The following values of work function, mean nearest-neighbour distance and surface energy were obtained by calculation for 19 films with (010) faces. All calculations used PBEsol as implemented in VASP 6.6.1.

| crystal | crystal structure | film | work function (eV) | mean nearest-neighbour distance (Å) | surface energy (J/m²) |
|---|---|---|---|---|---|
| In2BiSb(010) | P2_1/m | 7.2 Å | 4.06 | 3.11 | 0.474 |
| Zr2NiPt(010) | Amm2 | 5.1 Å | 3.93 | 2.64 | 2.022 |
| PtIr3(010) | Pmmn | 3.8 Å | 5.87 | 2.59 | 2.966 |
| TiAl3CuPt(010) | Amm2 | 7.4 Å | 4.19 | 2.58 | 1.954 |
| Zr2ZnNiGe2(010) | Immm | 5.7 Å | 4.20 | 2.57 | 2.093 |
| TaNbAsP(010) | Imm2 | 5.1 Å | 4.54 | 2.49 | 2.849 |
| PdPtSiGe(010) | Pmc2_1 | 6.1 Å | 4.35 | 2.42 | 1.756 |
| Ni3Pd(010) | P2_1/m | 5.4 Å | 4.97 | 2.42 | 2.300 |
| AlCo2Ir(010) | Immm | 4.1 Å | 4.88 | 2.41 | 2.183 |
| TiIrSi2(010) | P2_1/m | 8.0 Å | 4.85 | 2.41 | 1.560 |
| Al3Ni(010) | Pnma | 3.7 Å | 4.17 | 2.41 | 1.848 |
| Ti2NiPtSi2(010) | P2_1/m | 5.6 Å | 4.58 | 2.38 | 2.654 |
| Pt2Si(010) | Pnma | 5.5 Å | 5.03 | 2.37 | 1.820 |
| NiPdSi2(010) | Pmc2_1 | 17.5 Å | 4.37 | 2.33 | 2.020 |
| CoNiSiGe(010) | P2_1/m | 9.8 Å | 4.67 | 2.25 | 2.043 |
| Zr4CN(010) | Cmmm | 15.3 Å | 3.22 | 2.25 | 2.080 |
| HfTiN(010) | Cmmm | 3.7 Å | 3.79 | 2.08 | 2.728 |
| HfTi3N2(010) | Amm2 | 10.4 Å | 3.63 | 2.06 | 2.418 |
| NbWO4(010) | Cmmm | 3.5 Å | 5.10 | 1.96 | 1.445 |

In this table the mean nearest-neighbour distance and the surface energy show no clear relation. Of all entries, PtIr3(010) has the highest surface energy (2.966 J/m²) and In2BiSb(010) the lowest (0.474 J/m²).